### Elemental crystals, calculated density and mean nearest-neighbour distance

Calculated values (Stillinger-Weber, LAMMPS) of the density and mean nearest-neighbour distance for 7 elemental crystals follow.

| crystal | structure | density (g/cm³) | mean nearest-neighbour distance (Å) |
|---|---|---|---|
| Si | Cmcm | 2.1 | 2.361 |
| Si | Ia-3 | 2.6 | 2.320 |
| Si | R-3 | 2.6 | 2.317 |
| Si | C2/m | 2.2 | 2.356 |
| Si | I-43m | 2.1 | 2.360 |
| Si | P6_3/mmc | 2.3 | 2.352 |
| Si | diamond | 2.3 | 2.352 |

Mean nearest-neighbour distance ranges from 2.317 Å for Si (R-3) to 2.361 Å for Si (Cmcm). Where the mean nearest-neighbour distance is larger, the density is mostly lower.